### Results for point defects in crystals that contain yttrium: outward shift of the neighbours and gap between filled and empty levels

Calculations with LDA in VASP gave the outward shift of the neighbours and gap between filled and empty levels of the 16 point defects in crystals that contain yttrium listed here.

```json
[
  {"crystal": "YScSi2O7", "crystal structure": "C2", "defect": "O vacancy (site 3 of 4), cell of 32 atoms", "mean outward shift of neighbours (Å)": -0.28, "gap between filled and empty levels (eV)": 3.849},
  {"crystal": "YClO", "crystal structure": "P4/nmm", "defect": "O vacancy, cell of 23 atoms", "mean outward shift of neighbours (Å)": 0.03, "gap between filled and empty levels (eV)": 1.664},
  {"crystal": "YAl2In2N5", "crystal structure": "R3m", "defect": "Al-on-In antisite (site 2 of 2), cell of 40 atoms", "mean outward shift of neighbours (Å)": -0.13, "gap between filled and empty levels (eV)": 1.141},
  {"crystal": "Y3ScO6", "crystal structure": "R3", "defect": "O vacancy (site 1 of 2), cell of 29 atoms", "mean outward shift of neighbours (Å)": 0.07, "gap between filled and empty levels (eV)": 1.044},
  {"crystal": "LaYTa2O8", "crystal structure": "C2", "defect": "O vacancy (site 4 of 4), cell of 23 atoms", "mean outward shift of neighbours (Å)": -0.13, "gap between filled and empty levels (eV)": 0.974},
  {"crystal": "YScInN3", "crystal structure": "P3m1", "defect": "Sc-on-In antisite, cell of 24 atoms", "mean outward shift of neighbours (Å)": -0.05, "gap between filled and empty levels (eV)": 0.831},
  {"crystal": "LaYO3", "crystal structure": "P2_1/m", "defect": "O vacancy (next to 3 La and 1 Y), cell of 29 atoms", "mean outward shift of neighbours (Å)": 0.05, "gap between filled and empty levels (eV)": 0.526},
  {"crystal": "YScAlN3", "crystal structure": "P3m1", "defect": "Al-on-Sc antisite, cell of 24 atoms", "mean outward shift of neighbours (Å)": -0.06, "gap between filled and empty levels (eV)": 0.374},
  {"crystal": "YNbO4", "crystal structure": "P2_1", "defect": "O vacancy (next to 2 Nb, 4 O and 2 Y), cell of 23 atoms", "mean outward shift of neighbours (Å)": -0.05, "gap between filled and empty levels (eV)": 0.094},
  {"crystal": "YSc2AlN4", "crystal structure": "R3m", "defect": "Sc vacancy (site 2 of 2), cell of 31 atoms", "mean outward shift of neighbours (Å)": 0.13, "gap between filled and empty levels (eV)": 0.000},
  {"crystal": "YScN2", "crystal structure": "Pmmn", "defect": "N vacancy (next to 4 Sc and 2 Y), cell of 31 atoms", "mean outward shift of neighbours (Å)": 0.09, "gap between filled and empty levels (eV)": 0.000},
  {"crystal": "YSc5N6", "crystal structure": "C2/m", "defect": "N vacancy (next to 5 Sc and 1 Y), cell of 35 atoms", "mean outward shift of neighbours (Å)": 0.08, "gap between filled and empty levels (eV)": 0.000},
  {"crystal": "Y2Sc3AlN6", "crystal structure": "P3m1", "defect": "Y-on-Sc antisite (site 3 of 3), cell of 36 atoms", "mean outward shift of neighbours (Å)": 0.08, "gap between filled and empty levels (eV)": 0.000},
  {"crystal": "YSc2N3", "crystal structure": "P4/mmm", "defect": "Y vacancy, cell of 47 atoms", "mean outward shift of neighbours (Å)": 0.08, "gap between filled and empty levels (eV)": 0.000},
  {"crystal": "YSc4InN6", "crystal structure": "Cmmm", "defect": "N vacancy (site 2 of 4), cell of 23 atoms", "mean outward shift of neighbours (Å)": 0.02, "gap between filled and empty levels (eV)": 0.000},
  {"crystal": "YScTa2O8", "crystal structure": "P2", "defect": "Ta vacancy (site 2 of 2), cell of 23 atoms", "mean outward shift of neighbours (Å)": 0.32, "gap between filled and empty levels (eV)": 0.000}
]
```

Of the entries, 7 contain oxygen. Their mean gap between filled and empty levels was 1.164 eV, compared with 0.261 eV for the others. As a tendency, the outward shift of the neighbours was smaller for crystals with a larger gap between filled and empty levels. The O vacancy in Y3ScO6 was an exception when compared with the O vacancy in YNbO4. Its gap between filled and empty levels was larger, 1.044 eV against 0.094 eV, and yet its outward shift of the neighbours was larger, 0.07 Å against -0.05 Å.